### Crystals that contain niobium: minimum direct gaps

For 6 crystals that contain niobium, minimum direct gaps were calculated with evGW0@r2SCAN in VASP 6.6.1, and the table gives the results. The crystal structures were relaxed beforehand with HSE06. The mean atomic mass column follows directly from each formula.

| crystal | mean atomic mass (u) | minimum direct gap (eV) |
|---|---|---|
| TaNb3Ga4O16 (C2) | 41.4 | 5.314 |
| Y3NbO7 (Cmcm) | 42.9 | 5.175 |
| NbTlF8 (Amm2) | 44.9 | 5.625 |
| NbInO4 (P2/c) | 45.3 | 5.303 |
| NbTlO4 (P2/c) | 60.2 | 3.837 |
| NbBiO4 (P2/c) | 61.0 | 3.472 |

A higher mean atomic mass tends to go with a smaller minimum direct gap, with some exceptions. An exception is NbTlF8. Its mean atomic mass, 44.9 u, is higher than that of TaNb3Ga4O16, 41.4 u, but its minimum direct gap, 5.625 eV, is larger than the 5.314 eV of TaNb3Ga4O16. Minimum direct gap ranges from 3.472 eV for NbBiO4 to 5.625 eV for NbTlF8.